**Defect formation energy and density of states near the Fermi level, calculated for point defects in crystals that contain gallium**

We calculated defect formation energy and density of states near the Fermi level for 14 point defects in crystals that contain gallium with PBEsol, running VASP 6.6.1. The values follow.

| crystal | crystal structure | defect | defect formation energy (eV) | DOS within 0.4 eV of the Fermi level (states/eV per atom) |
|---|---|---|---|---|
| Al4Ga2As3N3 | P3m1 | As-on-N antisite (next to 4 Al), cell of 36 atoms | 1.1 | 0.1 |
| Ti2AlGa | Cmmm | Al vacancy, +0.75% biaxial strain in the (100) plane, cell of 31 atoms | 2.6 | 0.9 |
| AlGaAsN | R3m | N vacancy, cell of 27 atoms | 0.8 | 0.2 |
| GaInTe2 | R-3m | Ga vacancy, cell of 27 atoms | 0.2 | 0.4 |
| Hf6Ga2Fe | P-62m | Fe-on-Hf antisite (13-fold site), cell of 27 atoms | 1.4 | 1.0 |
| Nb6AlGa | Pm-3 | Nb-on-Ga antisite, cell of 32 atoms | 0.4 | 1.1 |
| GaIn2Sb3 | P3m1 | In-on-Ga antisite, cell of 24 atoms | 0.0 | 0.1 |
| Al5Ga | C2/m | Al vacancy (site 3 of 3), cell of 35 atoms | 0.6 | 0.4 |
| Ga3Sb2P | P3m1 | Ga vacancy (next to 4 Sb), cell of 23 atoms | 1.7 | 0.3 |
| GaInSbN | R3m | Ga interstitial, cell of 29 atoms | 1.4 | 0.3 |
| Ga2PN | P3m1 | Ga-on-P antisite, cell of 36 atoms | 1.8 | 0.1 |
| Al6Ga | C2/m | Al vacancy (next to 12 Al), cell of 34 atoms | 0.8 | 0.4 |
| GaIn3Sb4 | R3m | In vacancy (site 1 of 3), cell of 31 atoms | 2.1 | 0.3 |
| Al2Ga | C2/c | Al-on-Ga antisite, cell of 36 atoms | -0.1 | 0.4 |

Defect formation energy and density of states near the Fermi level show no clear relation in this table. The highest defect formation energy is that of the Al vacancy in Ti2AlGa, at 2.6 eV, and the lowest is that of the Al-on-Ga antisite in Al2Ga, at -0.1 eV.